Here we compare 9 crystals that contain tellurium. For each one the table gives the Debye temperature and elastic constant C12. The values come from r2SCAN calculations in the unnamed plane-wave code.

| crystal | structure | elastic Debye temperature (K) | C12 (GPa) |
|---|---|---|---|
| Nb3Te4 | P6_3/m | 257.8 | 32 |
| Zn2TeSe | R3m | 251.0 | 37 |
| ZnAl2Te4 | P-42m | 229.9 | 33 |
| ReTeS | F-43m | 276.6 | 53 |
| Pb3Te2S | P-3m1 | 193.2 | 25 |
| CdTe | rock salt | 194.3 | 35 |
| MgTe | NiAs type | 250.6 | 38 |
| HgCdTe2 | R3m | 147.0 | 31 |
| MgTe | zinc blende | 197.7 | 32 |

ReTeS has the highest Debye temperature in the table, at 276.6 K. HgCdTe2 has the lowest, at 147.0 K. The table shows a trend. The elastic constant C12 is usually higher in crystals whose Debye temperature is higher. CdTe has a Debye temperature of 194.3 K and an elastic constant C12 of 35 GPa. Nb3Te4 has a higher Debye temperature, 257.8 K. Its elastic constant C12, 32 GPa, is nonetheless lower. This pair goes against the trend.